## Results for crystals that contain tin: minimum direct gaps

The table covers 8 crystals that contain tin. Their minimum direct gaps were obtained from calculations with RPBE in PySCF. The structures used here come from an earlier relaxation with PBE. Unlike the other columns, the mean atomic mass does not come from the calculations but from the formula.

```
crystal     structure  minimum direct gap (eV)  mean atomic mass (u)
HfSnO4          P-4m2                    1.819                 60.20
Si3Sn             R3m                    0.288                 50.74
SnC            P6_3mc                    1.587                 65.36
HfSn3C4         P-43m                    2.369                 72.83
SnC          wurtzite                    1.571                 65.36
K4SnS4          P-43m                    1.939                 44.82
BaZr2SnO6        Amm2                    3.545                 53.45
Cs2SnI4Br2       Imm2                    0.491                116.88
```

No systematic dependence of the minimum direct gap on the mean atomic mass is apparent. The largest minimum direct gap belongs to BaZr2SnO6 and the smallest minimum direct gap to Si3Sn.